This table covers 17 nitrogen-doped crystals. For each crystal it gives the maximum gap near the Fermi level and substitution energy. The values come from calculations with PBE, run in GPAW.

```
crystal    crystal structure                                                             defect  max. gap near the Fermi level (eV)  substitution energy (eV)
Si4SnC5                  R3m                                          N-doped, cell of 30 atoms                                0.71                     0.009
SiC                   P6_3mc  N-doped, −1% biaxial strain in the (0001) plane, cell of 32 atoms                                1.39                     0.156
Si5SnC6                 P3m1                                          N-doped, cell of 36 atoms                                0.40                     0.187
ZrP2O7                  Pa-3                                          N-doped, cell of 40 atoms                                3.78                     4.539
ZnO                 wurtzite                                          N-doped, cell of 36 atoms                                0.56                     4.558
SrGePbO4          P2_12_12_1                                          N-doped, cell of 28 atoms                                2.22                     4.786
SiGeO4                C222_1                                          N-doped, cell of 24 atoms                                2.67                     4.893
Ca4P2O                I4/mmm                                          N-doped, cell of 35 atoms                                1.26                     4.900
ZrHfSi2O8                I-4                                          N-doped, cell of 24 atoms                                2.75                     4.911
ZrTi3O8                 C222                                          N-doped, cell of 36 atoms                                1.01                     5.056
YNbO4                   P2/c                                          N-doped, cell of 24 atoms                                2.07                     5.144
Ba2TiSnO6               Pmm2                                          N-doped, cell of 40 atoms                                0.81                     5.152
SiO2                  P3_121                                          N-doped, cell of 27 atoms                                3.93                     5.172
BaSrTi2O6               P4mm                                          N-doped, cell of 40 atoms                                1.53                     5.269
HfTiO4                 I-4m2                                          N-doped, cell of 30 atoms                                1.49                     5.487
ZrHf2TiO8                 Pm                                          N-doped, cell of 24 atoms                                2.37                     5.557
MgZn5O6                 P3m1                                          N-doped, cell of 48 atoms                                0.68                     5.644
```

N-doped SiO2 has the largest maximum gap near the Fermi level in the table, at 3.93 eV. N-doped Si5SnC6 has the smallest, at 0.40 eV. No clear link between the maximum gap near the Fermi level and the substitution energy appears in this table. Of the crystals in the table, 3 contain tin. For these, the maximum gap near the Fermi level averages 0.64 eV. For the rest, it averages 1.98 eV.

The defects are neutral. Their energies are for atoms exchanged with the pure elements.